**Computed outward shift of the neighbours and defect formation energy of tungsten vacancies in crystals that contain tungsten**

The values of outward shift of the neighbours and defect formation energy in the table come from PET-OMat-S calculations in UPET on 14 tungsten vacancies in crystals that contain tungsten.

| crystal | crystal structure | defect | mean outward shift of neighbours (Å) | defect formation energy (eV) |
|---|---|---|---|---|
| WMoSi4 | Cmmm | W vacancy, cell of 47 atoms | −0.048 | 3.603 |
| NiW | P4/mmm | W vacancy, cell of 31 atoms | −0.031 | 1.838 |
| WMoSi3Ge | Amm2 | W vacancy, cell of 35 atoms | −0.040 | 3.150 |
| ZrWC | P3m1 | W vacancy, cell of 26 atoms | 0.088 | 3.450 |
| WP2 | C2/m | W vacancy, cell of 35 atoms | −0.045 | 1.323 |
| W2MoSi4Ge2 | Cm | W vacancy (next to 5 Ge and 5 Si), cell of 26 atoms | −0.043 | 2.458 |
| W2Mo3C5 | P-6m2 | W vacancy, cell of 39 atoms | 0.077 | 5.620 |
| Al5NiW2 | P4/mmm | W vacancy (next to 12 Al), cell of 31 atoms | 0.033 | 0.255 |
| TaWC | P3m1 | W vacancy, cell of 26 atoms | 0.048 | 2.920 |
| W3MoSi8 | P2/m | W vacancy (site 2 of 2), cell of 23 atoms | −0.046 | 3.514 |
| HfW2 | cubic Laves | W vacancy, cell of 23 atoms | −0.032 | 3.420 |
| ZrHfW4 | F-43m | W vacancy, cell of 23 atoms | −0.024 | 3.515 |
| TaCoW2 | F-43m | W vacancy (next to 4 Co and 4 W), cell of 31 atoms | 0.011 | 2.386 |
| WMoN2 | P3m1 | W vacancy, cell of 35 atoms | 0.073 | 2.049 |

Of all entries, the W vacancy in ZrWC has the largest outward shift of the neighbours, at 0.088 Å, and the W vacancy in WMoSi4 has the smallest, at −0.048 Å. We find no clear link between the defect formation energy and the outward shift of the neighbours in this set. The defect formation energy barely separates the W vacancy in ZrWC (3.450 eV) from the W vacancy in HfW2 (3.420 eV), yet their outward shift of the neighbours differs clearly, at 0.088 Å and −0.032 Å.

Each defect is neutral, and its energy counts atoms exchanged with the pure elements.